For this exercise we computed the density, mean nearest-neighbour distance and minimum direct gap of 19 crystals of three elements with MS0, using VASP, and collected the results in the following table. Only the mean atomic mass stands apart here, as it is obtained from the formula and not from the calculations.

| crystal | structure | mean atomic mass (u) | density (g/cm³) | mean nearest-neighbour distance (Å) | minimum direct gap (eV) |
|---|---|---|---|---|---|
| Mg3Zn2O5 | R-3m | 28 | 4.962 | 2.1056 | 3.40 |
| ZrTiO4 | I-4m2 | 34 | 4.339 | 1.9889 | 3.09 |
| CuScO2 | P6_3/mmc | 35 | 4.502 | 1.9057 | 2.53 |
| Mg3Cd2O5 | R-3m | 38 | 5.777 | 2.1715 | 2.22 |
| TiSnO4 | I-4m2 | 38 | 5.008 | 1.9923 | 3.27 |
| Ga2BP3 | Cmc2_1 | 41 | 3.985 | 2.1029 | 2.09 |
| YGaO3 | R-3c | 41 | 6.223 | 2.0185 | 4.59 |
| AlAgS2 | P6_3/mmc | 50 | 4.201 | 2.3661 | 2.59 |
| AgGaS2 | I-42d | 60 | 4.644 | 2.3575 | 1.46 |
| Zn4Se3S | P-43m | 66 | 5.000 | 2.3975 | 1.94 |
| ScAuO2 | P6_3/mmc | 68 | 8.146 | 2.0535 | 2.07 |
| AlGaSe5 | I-4 | 70 | 4.523 | 2.4544 | 2.15 |
| Zn2HgS3 | R3m | 71 | 5.441 | 2.3696 | 1.11 |
| AlAgSe2 | I-42d | 73 | 4.951 | 2.4645 | 1.74 |
| TiIrAs | half-Heusler | 105 | 10.286 | 2.5466 | 0.79 |
| GaAgTe2 | I-42d | 108 | 5.984 | 2.6696 | 0.43 |
| ZrIrAs | half-Heusler | 119 | 10.530 | 2.6378 | 0.41 |
| Ba2AuSb | Heusler | 148 | 7.015 | 3.5730 | 1.11 |
| HfInAu | half-Heusler | 163 | 12.548 | 2.7620 | 1.02 |

If you plot the mean atomic mass against the mean nearest-neighbour distance, most points follow a rising trend, so a larger mean nearest-neighbour distance usually means a higher mean atomic mass. You can see an exception in Mg3Zn2O5 and TiSnO4: Mg3Zn2O5 has the larger mean nearest-neighbour distance of the two, 2.1056 Å compared with 1.9923 Å, and still its mean atomic mass (28 u) is lower than that of TiSnO4 (38 u).